# Crystals that contain silver: Young's modulus and Debye temperature

The table below lists the Young's modulus and Debye temperature of 7 crystals that contain silver, all calculated with MACE-MPA-0 in MACE 0.3.16.

<table>
<tr><th>crystal</th><th>structure</th><th>Young's modulus (GPa)</th><th>elastic Debye temperature (K)</th></tr>
<tr><td>Co5AgPd</td><td>P2_1/m</td><td>196</td><td>401.79</td></tr>
<tr><td>Ni3Ag3Sn2</td><td>P-4m2</td><td>68</td><td>213.84</td></tr>
<tr><td>AlAg</td><td>P4/mmm</td><td>39</td><td>189.95</td></tr>
<tr><td>AlInAg2Se4</td><td>Aem2</td><td>32</td><td>169.12</td></tr>
<tr><td>CoCu3Ag</td><td>Imm2</td><td>121</td><td>316.31</td></tr>
<tr><td>LiAg2Sn</td><td>Pm-3m</td><td>42</td><td>180.35</td></tr>
<tr><td>BaCuAgO2</td><td>C2/c</td><td>43</td><td>202.39</td></tr>
</table>

Of the crystals in the table, Co5AgPd has the highest Debye temperature, 401.79 K, and AlInAg2Se4 the lowest, 169.12 K. As a rule, the Debye temperature and the Young's modulus rise together here, although the rule need not hold for every pair. Not every pair follows this. Although AlAg has a higher Debye temperature than LiAg2Sn (189.95 K against 180.35 K), its Young's modulus is lower (39 GPa against 42 GPa).